## Comparison of films with (11-20) faces that contain selenium by surface energy, electron affinity, minimum direct gap and ionisation energy

The table lists surface energy, electron affinity, minimum direct gap and ionisation energy for 12 films with (11-20) faces that contain selenium, calculated with PBEsol in GPAW 26.7.0.

| crystal | crystal structure | film | surface energy (J/m²) | electron affinity (eV) | minimum direct gap (eV) | ionisation energy (eV) |
|---|---|---|---|---|---|---|
| CdPbTeSe(11-20) | P3m1 | 6.9 Å | 0.2 | 3.46 | 1.74 | 5.006 |
| ZnHgSeS(11-20) | P3m1 | 6.0 Å | 0.2 | 4.17 | 1.62 | 5.797 |
| ZnHgTeSe(11-20) | P3m1 | 6.5 Å | 0.2 | 4.12 | 1.40 | 5.527 |
| Pb3SeS2(11-20) | P-3m1 | 4.2 Å | 0.3 | 3.18 | 1.82 | 4.825 |
| Ge2SnSe3(11-20) | P3m1 | 4.0 Å | 0.3 | 3.87 | 1.26 | 4.835 |
| Cd2TeSe(11-20) | R3m | 8.9 Å | 0.3 | 4.13 | 1.33 | 5.464 |
| TlBiTeSe(11-20) | R3m | 4.4 Å | 0.3 | 3.57 | 1.28 | 4.787 |
| ZnCdSeS(11-20) | P3m1 | 6.0 Å | 0.3 | 3.88 | 2.06 | 5.938 |
| Sn2PbTe2Se(11-20) | P3m1 | 8.8 Å | 0.3 | 3.98 | 0.71 | 4.576 |
| Pb2SeS(11-20) | P3m1 | 8.4 Å | 0.3 | 3.74 | 0.99 | 4.479 |
| SnPb2Se3(11-20) | P-3m1 | 8.6 Å | 0.3 | 3.76 | 0.84 | 4.470 |
| YInTeSe(11-20) | R3m | 8.4 Å | 0.5 | 3.34 | 1.18 | 4.156 |

A larger minimum direct gap mostly goes with a higher ionisation energy. Exceptions exist, among them Pb3SeS2(11-20) and ZnHgTeSe(11-20). The minimum direct gap of Pb3SeS2(11-20) is larger (1.82 eV versus 1.40 eV), while its ionisation energy is lower (4.825 eV versus 5.527 eV).

Another case: YInTeSe(11-20) shows a larger minimum direct gap than Sn2PbTe2Se(11-20) does (1.18 eV and 0.71 eV), and still its ionisation energy, at 4.156 eV, is lower than the 4.576 eV of Sn2PbTe2Se(11-20). Crystals that contain zinc (3 in the table) average 5.754 eV in ionisation energy, against 4.733 eV for the others. The highest ionisation energy belongs to ZnCdSeS(11-20) (5.938 eV), the lowest to YInTeSe(11-20) (4.156 eV).